Calculated degree of spin polarisation near the Fermi level and maximum atomic spin moment of crystals that contain iron

Here are 8 crystals that contain iron with their degree of spin polarisation near the Fermi level and maximum atomic spin moment, all calculated with LDA in SIESTA 5.4.2. The structures come from an earlier relaxation with PBEsol, not with the method used here.

```
crystal     structure  degree of spin polarisation (%)  max. spin moment of an atom (μB)
FeCo             Cmme                               54                             2.374
MnFeCo3Pd3       P2/m                               46                             3.214
Fe5Co3          Im-3m                               36                             2.633
Fe2Ni3           C2/m                               60                             2.557
FePt         I4_1/amd                               53                             2.830
FeCoSn2          P2_1                               56                             1.396
MnAl2FeSn2      P-4m2                               60                             1.769
AlFe2Co        P4/mmm                               57                             1.874
```

As a rule, though not a strict one, a crystal with a larger maximum atomic spin moment has a lower degree of spin polarisation near the Fermi level. Compare Fe2Ni3 with FeCoSn2. The maximum atomic spin moment is 2.557 μB for Fe2Ni3 and 1.396 μB for FeCoSn2. The degree of spin polarisation near the Fermi level is 60 % and 56 %. So Fe2Ni3 has the larger maximum atomic spin moment and yet the higher degree of spin polarisation near the Fermi level. Averaged over the crystals that contain cobalt, 5 in all, the degree of spin polarisation near the Fermi level is 50 %. For the rest it is 58 %.